Log entry: Young's modulus, elastic constant C13 and elastic constant C33 of crystals that contain aluminium

This entry collects 10 crystals that contain aluminium. For each one I list the Young's modulus, elastic constant C13 and elastic constant C33, calculated in the unnamed code at the PBEsol level.

```
crystal,Young's modulus (GPa),C13 (GPa),C33 (GPa)
AlGaIn2S6 (P-6m2),80.26,48,152
Al2AsP (P-4m2),108.31,60,117
ThAl8Ni4 (I4/mmm),214.94,64,256
Al5GaP3N3 (P3m1),148.55,75,232
TaAl5CuW (P4/mmm),237.32,75,298
AlIn5N6 (P31m),163.34,92,249
Sc4AlN5 (R-3m),384.11,98,466
Hf2AlPt2Sb (I-42d),177.97,114,225
Al4Co2AgRu (I4/mmm),241.05,142,228
Al6Ni3PtRu2 (P4/mmm),229.63,149,290
```

I see a tendency for the Young's modulus to be higher where the elastic constant C33 is higher. One exception is ThAl8Ni4: its elastic constant C33 is higher than that of Al4Co2AgRu (256 GPa against 228 GPa), yet its Young's modulus is lower (214.94 GPa against 241.05 GPa). The Young's modulus runs from 80.26 GPa for AlGaIn2S6 up to 384.11 GPa for Sc4AlN5.